The following table holds calculated mean nearest-neighbour distance, density and Poisson's ratio for 14 crystals of two elements. The calculations used LDA and were run in the unnamed plane-wave code.

| crystal | structure | mean nearest-neighbour distance (Å) | density (g/cm³) | Poisson's ratio |
|---|---|---|---|---|
| OsO3 | ReO3 type | 1.8515 | 7.79 | 0.2915 |
| TcO3 | ReO3 type | 1.8521 | 4.77 | 0.2786 |
| MgO | wurtzite | 1.9508 | 2.94 | 0.3542 |
| Sc4C3 | R-3m | 2.1594 | 3.36 | 0.3547 |
| TiNi5 | F-43m | 2.3878 | 8.63 | 0.2941 |
| Al3Fe5 | Cmmm | 2.3929 | 6.93 | 0.2567 |
| WSi2 | I4/mmm | 2.5777 | 10.11 | 0.1664 |
| TaCu | WC type | 2.7325 | 13.97 | 0.3714 |
| GeSe | rock salt | 2.7583 | 6.00 | 0.2027 |
| CdTe | zinc blende | 2.7751 | 6.06 | 0.3506 |
| TaPt3 | Cu3Au type | 2.7771 | 21.00 | 0.3724 |
| HgTe | zinc blende | 2.7866 | 8.18 | 0.3580 |
| GeTe | R3m | 2.8146 | 6.51 | 0.1983 |
| SnTe | R3m | 3.1110 | 6.75 | 0.2325 |

The Poisson's ratio ranges from 0.1664 for WSi2 to 0.3724 for TaPt3. Between density and Poisson's ratio, the values in the table reveal no clear connection. Although the density of GeSe (6.00 g/cm³) is close to that of CdTe (6.06 g/cm³), their Poisson's ratios differ clearly, at 0.2027 and 0.3506.